Using r2SCAN+SOC as implemented in the unnamed plane-wave code, the mean nearest-neighbour distance, formation energy and density were computed for 10 crystals that contain silicon. The table summarizes these values. The mean atomic mass is not a result of the calculations. It follows directly from the chemical formula.

```
crystal                mean nearest-neighbour distance (Å)  formation energy (eV/atom)  mean atomic mass (u)  density (g/cm³)
Si11Pb (P3m1)                                        2.373                        0.12                  43.0             3.33
ZnSiSbAs (I2_12_12_1)                                2.466                       −0.12                  72.5             4.94
NbSi5C6 (P3m1)                                       1.907                       −0.20                  25.4             3.85
W3Si4 (I4/mmm)                                       2.575                       −0.25                  94.8            11.46
V3WSi2 (Fmm2)                                        2.463                       −0.40                  65.5             8.08
TaMoSi (Fmmm)                                        2.561                       −0.44                 101.7            11.10
Nb2V2Si4As3P (I4mm)                                  2.547                       −0.55                  54.6             6.05
Ti2V2Si4As3P (I4mm)                                  2.529                       −0.56                  47.1             5.32
HfTaSi (Fmmm)                                        2.653                       −0.70                 129.2            12.60
MgSiN2 (I-42d)                                       1.836                       −1.34                  20.1             3.16
```

Among the crystals in the table, HfTaSi has the largest mean nearest-neighbour distance, at 2.653 Å, and MgSiN2 the smallest, at 1.836 Å. Crystals with a higher density tend to have a larger mean nearest-neighbour distance as well, although the relation is not strict. The comparison of V3WSi2 with Ti2V2Si4As3P runs against this pattern. Although V3WSi2 has a higher density (8.08 g/cm³ versus 5.32 g/cm³), its mean nearest-neighbour distance of 2.463 Å is smaller than that of Ti2V2Si4As3P (2.529 Å).